Calculation of mean nearest-neighbour distance, layer spacing and work function for sheets that contain niobium

The table lists the mean nearest-neighbour distance, layer spacing and work function of 15 sheets that contain niobium, as calculated at the PBE+D3(BJ) level with the unnamed plane-wave code.

```
crystal	form	mean nearest-neighbour distance (Å)	layer spacing (Å)	work function (eV)
NbWTe4	2 layers	2.73	6.73	4.910
NbSe2	3 layers	2.60	6.33	5.554
NbMoSe4	2 layers	2.55	6.29	5.499
NbWSe4	2 layers	2.55	6.26	5.402
NbCoTe2	2 layers	2.53	7.12	4.394
NbSnSe2S2	3 layers	2.53	5.81	5.394
NbSeS	2 layers	2.51	6.17	5.821
ScNb2InSe4S4	2 layers	2.51	5.87	5.563
ZrHf2Nb2S10	2 layers	2.50	5.75	5.704
NbSnS4	4 layers	2.48	5.60	5.726
NbSbS4	2 layers	2.48	5.59	5.574
NbVSnS6	2 layers	2.43	5.60	5.834
NbWS4	2 layers	2.42	5.91	5.919
NbMoS4	3 layers	2.42	5.87	6.072
NbO2	3 layers	2.08	4.88	7.050
```

Among the crystals listed, the work function is largest for NbO2, at 7.050 eV, and smallest for NbCoTe2, at 4.394 eV. Where the mean nearest-neighbour distance is larger, the work function is mostly smaller. Not every pair fits. For NbSe2 the mean nearest-neighbour distance is 2.60 Å and the work function is 5.554 eV. For NbCoTe2 they are 2.53 Å and 4.394 eV. The work function of NbSe2 is larger, although its mean nearest-neighbour distance is larger.